So far, 7 crystals of space group P3m1 that contain tellurium have been calculated with optB88-vdW in CP2K, and their lattice parameter a and effective electron mass are listed in the table.

\begin{tabular}{lrr}
\hline
crystal & a (Å) & electron mass (mₑ) \\
\hline
Zn3PbTe4 & 4.4264 & 0.54 \\
W2TeSe3 & 3.4073 & 0.49 \\
Al4TeSeS2 & 3.7834 & 0.48 \\
ZnPbTe2 & 4.4267 & 0.31 \\
GeBi2Sb2Te7 & 4.4266 & 0.13 \\
MgZn3Te4 & 4.4353 & 0.09 \\
Zn3CdTe4 & 4.4541 & 0.06 \\
\hline
\end{tabular}

Among these crystals, Zn3CdTe4 has the largest lattice parameter a (4.4541 Å) and W2TeSe3 the smallest (3.4073 Å). With some exceptions, the crystals whose effective electron mass is larger show a smaller lattice parameter a. Against this trend, Zn3PbTe4 has a larger effective electron mass than W2TeSe3 (0.54 mₑ and 0.49 mₑ), but its lattice parameter a of 4.4264 Å is larger than the 3.4073 Å of W2TeSe3. The 4 crystals that contain zinc have a mean lattice parameter a of 4.4356 Å, and the others one of 3.8724 Å.